Calculated degree of spin polarisation near the Fermi level, net spin moment per atom and density of states near the Fermi level of crystals of three elements

Calculated degree of spin polarisation near the Fermi level, net spin moment per atom and density of states near the Fermi level are given for 10 crystals of three elements. The calculations used PW91 and were run in FLEUR MaX-R8.1. The calculations were performed on structures previously relaxed with PBE.

| crystal | structure | degree of spin polarisation (%) | net moment per atom (μB) | DOS within 0.2 eV of the Fermi level (states/eV per atom) |
|---|---|---|---|---|
| Al2CoCu | P4/mmm | 1 | 0.1 | 0.4 |
| TiNbO4 | I-4m2 | 72 | 0.1 | 0.6 |
| CrCoGe2 | P2_1 | 18 | 0.2 | 0.7 |
| TiFeSn | half-Heusler | 3 | 0.5 | 1.0 |
| Co2Ni3Cu2 | R3m | 65 | 0.7 | 1.0 |
| MnFeB | Fmmm | 17 | 0.9 | 1.0 |
| Mn3Ru3Ge2 | Amm2 | 13 | 0.9 | 0.9 |
| Co3Ni2Cu | P-3m1 | 68 | 1.0 | 1.1 |
| Mn2Ni2N | Cmmm | 27 | 1.2 | 0.7 |
| Fe3Co2Ni | P4/mmm | 71 | 2.1 | 1.1 |

There is a tendency for the net spin moment per atom to be larger in crystals whose density of states near the Fermi level is higher, with some exceptions. TiFeSn and Mn2Ni2N do not follow this tendency. TiFeSn has the higher density of states near the Fermi level (1.0 states/eV per atom against 0.7 states/eV per atom), but its net spin moment per atom (0.5 μB) is smaller than that of Mn2Ni2N (1.2 μB). The 3 crystals that contain iron have a mean density of states near the Fermi level of 1.0 states/eV per atom. For the others the mean is 0.8 states/eV per atom.